The values of density, formation energy and band gap in the table come from BLYP calculations in SIESTA on 8 crystals that contain palladium.

\begin{tabular}{lrrrr}
\hline
crystal & structure & density (g/cm³) & formation energy (eV/atom) & band gap (eV) \\
\hline
ScTaPd2Pb2 & R3m & 10.19 & -0.267 & 0.42 \\
Co3Pd & C2/m & 9.18 & 0.082 & 0.00 \\
ScTaPd2Sn2 & R3m & 8.52 & -0.482 & 0.48 \\
Cu6PdRhN2 & P4/mmm & 8.40 & 0.149 & 0.00 \\
PdCu3N & Pm-3m & 8.36 & 0.033 & 0.00 \\
ScTaPd2Ge2 & R3m & 8.25 & -0.536 & 0.60 \\
ScTaPd2Si2 & R3m & 7.26 & -0.549 & 0.66 \\
La2ZnPd & P4/mmm & 6.88 & -0.591 & 0.00 \\
\hline
\end{tabular}

A higher density tends to go with a higher formation energy in this set. An exception is ScTaPd2Pb2, whose density of 10.19 g/cm³ is higher than that of Cu6PdRhN2 (8.40 g/cm³), while its formation energy, −0.267 eV/atom, is lower than that of Cu6PdRhN2, 0.149 eV/atom. The formation energy reaches its maximum for Cu6PdRhN2 (0.149 eV/atom) and its minimum for La2ZnPd (−0.591 eV/atom). A density of 8.52 g/cm³ for ScTaPd2Sn2 and 8.40 g/cm³ for Cu6PdRhN2 puts the two close together, but the formation energy sets them apart: −0.482 eV/atom against 0.149 eV/atom.